# Calculated mean nearest-neighbour distance, band gap and density for crystals that contain magnesium

The table lists mean nearest-neighbour distance, band gap and density for 9 crystals that contain magnesium, calculated with PBE in VASP 6.6.1. Mean atomic mass comes from the formula alone, not from the calculations.

```
crystal,structure,mean atomic mass (u),mean nearest-neighbour distance (Å),band gap (eV),density (g/cm³)
MgAu2SiO4,P-3m1,63.8,1.968,0.0,7.6
Mg2SO,P4/mmm,24.2,2.397,3.1,2.8
MgGa2SiO6,P-6m2,28.8,1.837,0.5,4.6
MgVAsP,P-3m1,45.3,2.531,0.0,4.4
MgSnPb4Se2S4,Pm,104.8,2.854,0.2,6.6
MgSn3O4,P4/mmm,55.6,2.219,0.0,5.2
MgZn2O3,I-4m2,33.8,1.995,1.4,4.6
MgZnMo2O8,P2,34.1,1.869,2.4,5.0
CeMg,CsCl type,82.2,3.332,0.0,4.8
```

In most cases a larger band gap comes with a lower mean atomic mass. The comparison between MgSnPb4Se2S4 and MgVAsP breaks the pattern. The band gap is 0.2 eV for MgSnPb4Se2S4 and 0.0 eV for MgVAsP, but the mean atomic mass of MgSnPb4Se2S4, 104.8 u, is higher than the 45.3 u found for MgVAsP. Likewise, MgZnMo2O8 has a larger band gap than MgGa2SiO6 (2.4 eV against 0.5 eV) while its mean atomic mass (34.1 u) is higher than that of MgGa2SiO6 (28.8 u). Averaged over the 6 crystals that contain oxygen, the band gap is 1.2 eV, against 0.1 eV for the remaining ones. PBE usually gives band gaps below the measured values.